Calculated values, PBEsol in VASP: formation energy and volume per atom for 7 crystals of three elements, one row per crystal.

\begin{tabular}{lrrr}
\hline
crystal & structure & formation energy (eV/atom) & volume per atom (Å³) \\
\hline
CaZr2Pb2 & P4/nmm & 0.048 & 27.81 \\
ZrHf3Si4 & Cmc2\_1 & -0.933 & 16.83 \\
HfInCu2 & Heusler & -0.208 & 15.71 \\
Zn3SnO4 & Imm2 & -1.242 & 13.25 \\
Na2CO3 & C2/m & -1.794 & 11.44 \\
Al2GeO5 & Pnma & -2.596 & 11.05 \\
HfV7N8 & P2/m & -1.277 & 8.88 \\
\hline
\end{tabular}

CaZr2Pb2 has the highest formation energy in the table (0.048 eV/atom), and Al2GeO5 has the lowest formation energy (-2.596 eV/atom). The formation energy and the volume per atom tend to rise together in this table, although a few rows break the pattern. Compare HfInCu2 and ZrHf3Si4. The formation energy of HfInCu2 is higher (-0.208 eV/atom against -0.933 eV/atom), and still its volume per atom is smaller (15.71 Å³ against 16.83 Å³). Mean formation energy: -1.877 eV/atom over the 3 crystals that contain oxygen, -0.593 eV/atom over all others.